**Computed net spin moments per atom across crystals that contain silicon**

Calculations with WC, carried out in FLEUR MaX-R8.1, give the net spin moments per atom of the 12 crystals that contain silicon listed below. All calculations start from structures relaxed earlier with PBE. As for the mean atomic mass, it follows from the formula rather than from the calculations.

```
crystal       structure  mean atomic mass (u)  net moment per atom (μB)
Sc2V2SiGe          P4mm                    49                       0.1
Co7Si4            P-6m2                    48                       0.2
Fe3Co4Ni2Si3      P-3m1                    50                       1.1
TiSi2          fluorite                    35                       0.0
Ti3Co3Si2Ge       P-62m                    50                       0.0
Ti2CoSi           F-43m                    46                       0.7
ZnFe6Si            P2/m                    54                       1.6
CrCo2Si         Heusler                    49                       1.0
CoIrSiGe           Pmm2                    88                       0.2
FeCo2Si         Heusler                    50                       1.3
Fe3Si             Fm-3m                    49                       1.2
CoPtSiGe           Pmm2                    89                       0.1
```

The 4 crystals that contain iron have a mean net spin moment per atom of 1.3 μB, the others one of 0.3 μB. Judging from these values, mean atomic mass and net spin moment per atom are not related in any evident manner.